This table holds density of states near the Fermi level and surface energy for 13 films with (110) faces, all calculated in FLEUR at the PBEsol level.

| crystal | crystal structure | film | DOS within 0.2 eV of the Fermi level (states/eV per atom) | surface energy (J/m²) |
|---|---|---|---|---|
| TiRu(110) | CsCl type | 12.9 Å | 0.62 | 2.85 |
| WMo2(110) | I4/mmm | 11.1 Å | 0.74 | 3.28 |
| Ti2CN(110) | P4/mmm | 10.6 Å | 0.32 | 1.68 |
| PtRh(110) | P4/mmm | 11.6 Å | 1.77 | 2.54 |
| ScP(110) | rock salt | 9.3 Å | 0.33 | 1.75 |
| Ti2TaAl3(110) | Pmmm | 9.2 Å | 0.95 | 1.97 |
| TiN(110) | rock salt | 5.9 Å | 0.48 | 3.05 |
| BeCo2Si(110) | Heusler | 3.8 Å | 0.94 | 2.79 |
| TiMoN(110) | I4_1md | 7.4 Å | 0.83 | 2.99 |
| CaLaCd2(110) | Heusler | 8.1 Å | 1.01 | 0.83 |
| GdAg(110) | CsCl type | 7.7 Å | 1.76 | 1.04 |
| AlCu(110) | P4/mmm | 7.9 Å | 0.35 | 1.28 |
| LiPd(110) | CsCl type | 6.2 Å | 0.38 | 1.22 |

No clear link between density of states near the Fermi level and surface energy appears in these data. The density of states near the Fermi level of PtRh(110) and GdAg(110) is almost equal, 1.77 states/eV per atom and 1.76 states/eV per atom. Their surface energy differs clearly: 2.54 J/m² against 1.04 J/m². The highest surface energy in the table belongs to WMo2(110) (3.28 J/m²), the lowest to CaLaCd2(110) (0.83 J/m²).